# Results for crystals of space group C2 that contain nitrogen: minimum direct gap, formation energy and volume per atom

For 10 crystals of space group C2 that contain nitrogen, the minimum direct gap, formation energy and volume per atom were calculated with PBE, using the unnamed plane-wave code, and are summarised in the table.

| crystal | minimum direct gap (eV) | formation energy (eV/atom) | volume per atom (Å³) |
|---|---|---|---|
| ScAlN2 | 1.94 | -1.4346 | 10.1 |
| ScGaN2 | 1.81 | -0.8857 | 10.7 |
| Sc4AlGaN6 | 1.53 | -1.3861 | 10.7 |
| Sc4AlInN6 | 1.76 | -1.3236 | 11.3 |
| YSc3Al2N6 | 1.40 | -1.4722 | 11.3 |
| YSc4AlN6 | 1.06 | -1.6283 | 11.6 |
| YSc4GaN6 | 1.34 | -1.4666 | 11.8 |
| ScInN2 | 1.76 | -0.7308 | 12.3 |
| YSc4InN6 | 1.47 | -1.4488 | 12.3 |
| Ga3In2N5 | 0.53 | -0.1849 | 13.3 |

On the whole, the volume per atom is smaller where the minimum direct gap is larger, although the tendency is not strict. One departure from this is found for ScInN2 compared with YSc3Al2N6. The minimum direct gap is larger for ScInN2 (1.76 eV against 1.40 eV), but the volume per atom is larger (12.3 Å³ against 11.3 Å³). The volume per atom is largest for Ga3In2N5, with 13.3 Å³, and smallest for ScAlN2, with 10.1 Å³. Among the 4 crystals that contain indium, the volume per atom averages 12.3 Å³, against 11.0 Å³ among the others.